## Exercise on films with (001) faces that contain carbon: surface energy, density of states near the Fermi level and mean nearest-neighbour distance

The table below lists the surface energy, density of states near the Fermi level and mean nearest-neighbour distance of 9 films with (001) faces that contain carbon, all calculated with PBEsol in VASP 6.6.1.

```
crystal	crystal structure	film	surface energy (J/m²)	DOS within 0.2 eV of the Fermi level (states/eV per atom)	mean nearest-neighbour distance (Å)
Ti2VC3(001)	Immm	9.0 Å	3.8	0.4	2.046
Ti2NbCN2(001)	Immm	4.6 Å	2.8	0.4	2.086
Ta2C(001)	Pbcn	8.1 Å	4.0	0.8	2.114
Nb2CN(001)	Pmmn	6.3 Å	2.2	0.6	2.127
TaNb2C3(001)	I4/mmm	6.7 Å	1.8	0.4	2.153
NbC(001)	rock salt	17.8 Å	1.7	0.4	2.185
ZrTa2C3(001)	I4/mmm	13.5 Å	1.9	0.3	2.191
Zr2TaC3(001)	I4/mmm	6.9 Å	1.8	0.3	2.216
ZrC(001)	rock salt	7.0 Å	1.8	0.2	2.280
```

Crystals with a higher surface energy mostly have a smaller mean nearest-neighbour distance, although this is a tendency rather than a strict rule. Compare ZrTa2C3(001) with TaNb2C3(001). Although ZrTa2C3(001) has the higher surface energy of the two (1.9 J/m² against 1.8 J/m²), its mean nearest-neighbour distance of 2.191 Å is larger than the 2.153 Å of TaNb2C3(001).

Compare also Zr2TaC3(001) with NbC(001). With 1.8 J/m² against 1.7 J/m², Zr2TaC3(001) has the higher surface energy, while its mean nearest-neighbour distance is larger: 2.216 Å for Zr2TaC3(001) and 2.185 Å for NbC(001). The mean nearest-neighbour distance is largest for ZrC(001), at 2.280 Å, and smallest for Ti2VC3(001), at 2.046 Å.